We start from a table of 13 crystals of space group R3c. The columns give the Debye temperature, shear modulus, elastic constant C33 and density, which were obtained from SevenNet-l3i5 calculations run in SevenNet.

```
crystal   elastic Debye temperature (K)  shear modulus (GPa)  C33 (GPa)  density (g/cm³)
ZnSiO3                           771.76                  124     333.45              5.4
ScAlO3                           756.26                   96     254.57              4.0
AlInO3                           592.50                   92     238.78              6.0
TiAlO3                           682.10                   80     296.66              4.2
HfZnO3                           433.70                   72     205.07              8.2
HfMnO3                           437.15                   70     220.14              7.6
ScInO3                           492.04                   65     211.07              5.5
InFeO3                           461.49                   61     205.68              6.2
PbGeO3                           372.65                   60     256.57              9.2
ZrZnO3                           469.01                   58     193.28              5.6
RuBiO3                           296.48                   40     124.88              9.3
Au3AsSe3                         121.49                   10      35.27              8.7
Na3AsSe3                         151.00                    6      15.95              3.4
```

There is a clear tendency here: where the shear modulus is higher, the elastic constant C33 is usually higher too. Compare HfZnO3 and PbGeO3. HfZnO3 has the higher shear modulus, 72 GPa against 60 GPa. But its elastic constant C33, 205.07 GPa, is lower than the 256.57 GPa of PbGeO3. The same kind of exception turns up again for ScAlO3 and TiAlO3. Here ScAlO3 has the higher shear modulus, 96 GPa against 80 GPa for TiAlO3, yet its elastic constant C33 of 254.57 GPa is lower than the 296.66 GPa found for TiAlO3. If we sort by elastic constant C33, ZnSiO3 comes out on top with 333.45 GPa and Na3AsSe3 ends up last with 15.95 GPa. Splitting the table helps here. The 3 crystals that contain aluminium average 263.34 GPa in elastic constant C33, while the rest average 180.14 GPa.